# Volume per atom and formation energy calculated for crystals that contain sulfur

All values of volume per atom and formation energy in this table come from PBE calculations performed with VASP on 8 crystals that contain sulfur.

```
crystal              volume per atom (Å³)  formation energy (eV/atom)
CdSn3S4 (R-3m)                       24.0                      −0.419
Pb2TeS (Imma)                        31.5                      −0.269
Mg2Al3InS8 (R-3m)                    20.1                      −1.076
ZrSO (half-Heusler)                  16.1                      −1.838
SmMnS2Br (Pnma)                      22.5                      −1.673
Ta2CuAgS4 (P3m1)                     17.4                      −0.741
La2ZnNiS6 (R-3)                      20.0                      −1.166
InAgTeS (P1)                         29.8                      −0.332
```

Across the table, the volume per atom ranges from 16.1 Å³ for ZrSO to 31.5 Å³ for Pb2TeS. Crystals with a higher formation energy tend to have a larger volume per atom as well. An exception is Ta2CuAgS4: its formation energy (−0.741 eV/atom) is higher than that of SmMnS2Br (−1.673 eV/atom), yet its volume per atom, 17.4 Å³, is smaller than that of SmMnS2Br (22.5 Å³). Calculations of this kind do not show whether all of these crystals can be made, and some of them exist only on paper.